Crystals that contain sulfur: maximum atomic spin moment and mean nearest-neighbour distance

The values in the table come from PBE+D3(BJ) calculations in the unnamed plane-wave code and give the maximum atomic spin moment and mean nearest-neighbour distance of 7 crystals that contain sulfur.

```
crystal   structure  max. spin moment of an atom (μB)  mean nearest-neighbour distance (Å)
Zr3VSe7S       P3m1                             1.239                                2.617
V2TeSeS2       P3m1                             0.770                                2.434
Nb3VS8         Pmm2                             0.860                                2.428
TiReS4        P-6m2                             0.271                                2.403
VReSeS3        P3m1                             0.422                                2.382
VS2            Imma                             0.935                                2.209
Cr2S3O3        Cmm2                             1.494                                1.831
```

The mean nearest-neighbour distance ranges from 1.831 Å for Cr2S3O3 to 2.617 Å for Zr3VSe7S. The table shows no clear relation between the maximum atomic spin moment and the mean nearest-neighbour distance. Calculations of this kind do not show whether all of these crystals can be made, and some of them exist only on paper.